We ran HISS in the unnamed plane-wave code on 12 point defects in crystals that contain indium. What came out is the distance to the site's neighbours, change in volume per atom and maximum gap near the Fermi level you see in the table.

\begin{tabular}{lrrrrr}
\hline
crystal & crystal structure & defect & mean distance to neighbours (Å) & change in volume (\%) & max. gap near the Fermi level (eV) \\
\hline
InAgSe2 & I-42d & S-doped, cell of 40 atoms & 2.52 & -0.6 & 1.48 \\
InAs & zinc blende & 12.5\% Nb & 2.59 & -0.8 & 0.84 \\
In2O3 & R-3c & 25\% Li & 2.23 & 1.2 & 2.07 \\
InCuSe2 & I-42d & 10\% Sb & 2.75 & 1.0 & 1.15 \\
In7As4P3 & R3 & Si-doped, cell of 28 atoms & 2.56 & 0.6 & 1.05 \\
CuInS2 & I-42d & Sb-doped, cell of 32 atoms & 2.62 & 1.4 & 1.34 \\
In2S3 & R-3c & Ge-doped, cell of 30 atoms & 2.77 & 4.4 & 0.75 \\
In2Si2O7 & C2/m & Hg-doped, cell of 33 atoms & 2.27 & 1.0 & 3.44 \\
In2CdO4 & spinel & 12.5\% Ga & 2.02 & -2.4 & 3.60 \\
Na3InP2O8 & C2/m & Se-doped, cell of 42 atoms & 2.16 & 4.8 & 5.45 \\
GaIn3Sb4 & I-42m & B-doped, cell of 32 atoms & 2.35 & -2.8 & 0.79 \\
InGaZnO4 & R3m & Ag-doped, cell of 28 atoms & 2.17 & -0.3 & 2.49 \\
\hline
\end{tabular}

Put the distance to the site's neighbours next to the maximum gap near the Fermi level. Mostly, when one goes up, the other goes down. The trend isn't perfect. Compare Sb-doped CuInS2 with B-doped GaIn3Sb4. Distance to the site's neighbours: 2.62 Å and 2.35 Å. Maximum gap near the Fermi level: 1.34 eV and 0.79 eV. So Sb-doped CuInS2 has the larger distance to the site's neighbours, but its maximum gap near the Fermi level is larger. Another exception is InCuSe2 with 10% Sb and InAs with 12.5% Nb. Of the two, InCuSe2 with 10% Sb has the larger distance to the site's neighbours, 2.75 Å to 2.59 Å. Yet the maximum gap near the Fermi level of InCuSe2 with 10% Sb is larger, 1.15 eV to 0.84 eV.